Mean nearest-neighbour distance and density in a set of crystals of three elements

We calculated the mean nearest-neighbour distance and density of 8 crystals of three elements with MEAM, using LAMMPS 22 Jul 2025. The results are summarized in the table. Mean atomic masses are derived from the formulas and are not outputs of the calculations.

\begin{tabular}{lrrrr}
\hline
crystal & structure & mean nearest-neighbour distance (Å) & density (g/cm³) & mean atomic mass (u) \\
\hline
Fe4CoNi2 & R-3m & 2.4622 & 8.17 & 57.10 \\
MnCoNi6 & C2/m & 2.4939 & 8.68 & 58.25 \\
MnCo3Ni & R3m & 2.4982 & 8.58 & 58.09 \\
Fe2CoNi & P4mm & 2.4629 & 8.21 & 57.33 \\
Fe4CoNi & Amm2 & 2.4614 & 8.12 & 56.83 \\
MnFe3Ni12 & P4/mmm & 2.5087 & 8.55 & 57.92 \\
TiAlN2 & R-3m & 2.1064 & 4.57 & 25.72 \\
Cr2Fe2Ni & Fmm2 & 2.4567 & 7.79 & 54.88 \\
\hline
\end{tabular}

Among these crystals, MnFe3Ni12 has the largest mean nearest-neighbour distance (2.5087 Å) and TiAlN2 the smallest (2.1064 Å). As a rule, the mean nearest-neighbour distance is larger where the density is higher, though the trend is not strict. Compare MnCoNi6 with MnFe3Ni12: the density is 8.68 g/cm³ for MnCoNi6 and 8.55 g/cm³ for MnFe3Ni12, so MnCoNi6 has the higher density. Its mean nearest-neighbour distance, however, is smaller, 2.4939 Å against 2.5087 Å.